Calculated elastic constant C13 and lattice parameter a of crystals of space group P-4m2 that contain oxygen

We calculated the elastic constant C13 and lattice parameter a of 13 crystals of space group P-4m2 that contain oxygen with PBEsol in the unnamed plane-wave code. The table collects the results.

```
crystal    C13 (GPa)   a (Å)
ZnCuO2           140  3.1370
Zn3CdO4          124  3.2831
MgZnO2           118  3.2376
Mg2ZnCdO4        110  3.3155
MgZnCd2O4        109  3.3679
MgCdO2           103  3.3787
Zn2SeO            79  3.7060
ZrHfO4            69  3.5757
Cd2SeO            64  4.1067
Gd2O3             59  3.7843
Lu2O3             58  3.6690
Y2O3              58  3.7401
La2O3             56  3.9521
```

Crystals with a larger lattice parameter a tend to have a lower elastic constant C13. Against this tendency, Cd2SeO has a larger lattice parameter a than Lu2O3 (4.1067 Å and 3.6690 Å) and still a higher elastic constant C13 (64 GPa and 58 GPa). For the 6 crystals that contain zinc, the mean elastic constant C13 is 113 GPa, compared with 67 GPa for the rest.